### Computed band gaps for crystals that contain oxygen

This entry gives the calculated band gaps for 10 crystals that contain oxygen, obtained with PBE in PySCF 2.15.1. The calculations use crystal structures relaxed beforehand with another method, PBEsol. The mean atomic mass listed here derives from the formula and needs no calculation.

<table>
<tr><th>crystal</th><th>structure</th><th>band gap (eV)</th><th>mean atomic mass (u)</th></tr>
<tr><td>ZrHfO4</td><td>P-4m2</td><td>4.3</td><td>55.62</td></tr>
<tr><td>SrZrAl2O6</td><td>R32</td><td>3.6</td><td>32.88</td></tr>
<tr><td>Sr2ZrHfO6</td><td>P4/mmm</td><td>3.5</td><td>54.09</td></tr>
<tr><td>NbInSi2O8</td><td>I-4m2</td><td>2.9</td><td>32.66</td></tr>
<tr><td>NbInSiGeO8</td><td>I-4m2</td><td>2.9</td><td>36.37</td></tr>
<tr><td>Na3LiO2</td><td>Pn-3m</td><td>2.3</td><td>17.98</td></tr>
<tr><td>TiSnPb2O6</td><td>P4mm</td><td>1.7</td><td>67.70</td></tr>
<tr><td>YbLuAl2O6</td><td>P-3m1</td><td>0.0</td><td>49.80</td></tr>
<tr><td>BaSrMnWO6</td><td>F-43m</td><td>0.0</td><td>55.97</td></tr>
<tr><td>La2AlFeO6</td><td>P4/mmm</td><td>0.0</td><td>45.66</td></tr>
</table>

With mean atomic masses of 55.62 u and 55.97 u, ZrHfO4 and BaSrMnWO6 are close in mean atomic mass. Their band gaps, 4.3 eV and 0.0 eV, are not. Knowing the mean atomic mass of a crystal here says little about its band gap. The 3 crystals that contain zirconium have a mean band gap of 3.8 eV, the others a mean of 1.4 eV.

The band gaps from PBE usually fall below the measured ones.